## Calculated band gap and maximum atomic spin moment of crystals of three elements

Below are the band gap and maximum atomic spin moment of 6 crystals of three elements, obtained from r2SCANh calculations in the unnamed plane-wave code. All structures were first relaxed with PBE and then used for these calculations. Unlike the other columns, the mean atomic mass comes from the formula, not from the calculations.

| crystal | structure | band gap (eV) | max. spin moment of an atom (μB) | mean atomic mass (u) |
|---|---|---|---|---|
| TaVO4 | Cmc2_1 | 2.555 | 1.6 | 49.3 |
| NaCrO2 | C2/m | 4.213 | 2.5 | 26.7 |
| MgMnTe2 | P-4m2 | 3.329 | 4.4 | 83.6 |
| NaMnO2 | C2/m | 3.398 | 3.3 | 27.5 |
| CaMnF4 | I4/mcm | 4.482 | 4.2 | 28.5 |
| Li2VO3 | Cc | 1.248 | 0.8 | 18.8 |

Crystals with a larger maximum atomic spin moment tend to have a higher mean atomic mass as well. NaMnO2 is an exception: its maximum atomic spin moment is larger than that of TaVO4 (3.3 μB against 1.6 μB), yet its mean atomic mass is lower (27.5 u against 49.3 u).